The table below lists the shear modulus, density and Debye temperature of 12 crystals of space group R-3m that contain niobium, as they were calculated with MACE-MPA-0 in MACE.

```
crystal     shear modulus (GPa)  density (g/cm³)  elastic Debye temperature (K)
TaNbGe2                    55.9            9.742                            306
TaNb                       61.1           12.150                            283
TiNbAl3Co3                 62.8            6.077                            448
Ta5Nb                      66.4           14.703                            268
Na3LiNb4N8                 74.0            4.827                            566
NbGeO4                     76.6            5.975                            544
Ba2HfNbO6                  82.2            7.281                            455
NaLi3Nb4N8                 84.0            4.908                            611
Zr2HfNbO8                  87.7            7.280                            521
ErNbO2                    108.2            9.876                            478
Ti3Nb2N5                  140.1            6.596                            708
Nb2V2MoC5                 165.2            7.171                            733
```

- Of all the crystals listed, Nb2V2MoC5 had the highest shear modulus and TaNbGe2 the lowest.
- The Debye temperature and the shear modulus went largely together: a higher Debye temperature usually came with a higher shear modulus.
- This did not hold for Na3LiNb4N8 and ErNbO2. The Debye temperature of Na3LiNb4N8 was higher (566 K against 478 K), while its shear modulus was lower (74.0 GPa against 108.2 GPa).
- Crystals that contain tantalum, of which there were 3, had a mean shear modulus of 61.1 GPa, compared with 97.9 GPa for all others.

It should be kept in mind that some of these crystals existed only on paper, and calculations of this kind did not establish whether each could be made.